The 12 crystals that contain phosphorus in the following table were each treated with PET-OMat-S in UPET, and the table shows the calculated formation energy and density.

| crystal | structure | formation energy (eV/atom) | density (g/cm³) |
|---|---|---|---|
| Al4GaP5 | I-4 | -0.59 | 2.64 |
| GaB2PN2 | Cm | -0.38 | 3.10 |
| GaSbP2 | R3m | 0.00 | 3.93 |
| La2BeP2Te | P-6m2 | -1.01 | 4.10 |
| AlInAsP | Pm | -0.38 | 4.14 |
| AlGa5P2N4 | Cm | -0.41 | 4.79 |
| Ga4As2PN | Amm2 | -0.21 | 4.99 |
| ZrP2 | Pnma | -0.98 | 5.04 |
| Zn2SnAsP | P4mm | 0.01 | 5.08 |
| ScNiP | Pnma | -1.20 | 5.32 |
| NiAgPCl | R3m | -0.24 | 5.57 |
| TaCrP2 | Imm2 | -0.58 | 8.51 |

TaCrP2 has the highest density in the table, at 8.51 g/cm³, whereas the lowest density belongs to Al4GaP5, at 2.64 g/cm³. The formation energy and the density do not appear to be related in any clear way for these crystals. Although the formation energy of Al4GaP5 (-0.59 eV/atom) is almost equal to that of TaCrP2 (-0.58 eV/atom), their densities differ clearly, at 2.64 g/cm³ and 8.51 g/cm³. For the 5 crystals that contain gallium, the mean density comes to 3.89 g/cm³. For all other crystals it is 5.39 g/cm³.

Not all of these crystals are necessarily obtainable in practice. Some exist only on paper, and calculations like these cannot settle the question.